# Results for point defects in crystals that contain manganese, density of states near the Fermi level, distance to the site's neighbours, maximum atomic spin moment and change in volume per atom

The table lists the density of states near the Fermi level, distance to the site's neighbours, maximum atomic spin moment and change in volume per atom of 8 point defects in crystals that contain manganese. All values were calculated with PBEsol in Quantum ESPRESSO 7.5.

```
crystal    crystal structure                     defect  DOS within 0.4 eV of the Fermi level (states/eV per atom)  mean distance to neighbours (Å)  max. spin moment of an atom (μB)  change in volume (%)
MnB2                  P6/mmm  V-doped, cell of 24 atoms                                                       0.34                            2.257                               2.1                  0.46
MnZn               CsCl type                   12.5% Ga                                                       0.62                            2.542                               2.7                 -0.32
Mn3AlC                 Pm-3m                    12.5% B                                                       0.86                            1.922                               1.2                  0.80
MnNi2Sn              Heusler                   12.5% Mg                                                       0.62                            2.638                               3.5                  0.80
MnFe               CsCl type                   12.5% Ni                                                       1.39                            2.419                               2.0                  0.53
MnFe2Ni9              P4/mmm                   5.56% Au                                                       0.75                            2.558                               3.3                  3.07
Mn3Fe3Si2              P-6m2                   16.7% Ga                                                       1.06                            2.518                               1.5                  1.40
MnCo2Ge              Heusler                    12.5% V                                                       0.45                            2.419                               3.0                  0.45
```

The maximum atomic spin moment and the distance to the site's neighbours tend to rise together. A larger maximum atomic spin moment is mostly found with a larger distance to the site's neighbours. V-doped MnB2 is an exception. Its maximum atomic spin moment is larger than that of Mn3Fe3Si2 with 16.7% Ga (2.1 μB against 1.5 μB). Yet its distance to the site's neighbours, 2.257 Å, is smaller than that of Mn3Fe3Si2 with 16.7% Ga, 2.518 Å. At the top of the range in maximum atomic spin moment stands MnNi2Sn with 12.5% Mg, with 3.5 μB. At the bottom stands Mn3AlC with 12.5% B, with 1.2 μB.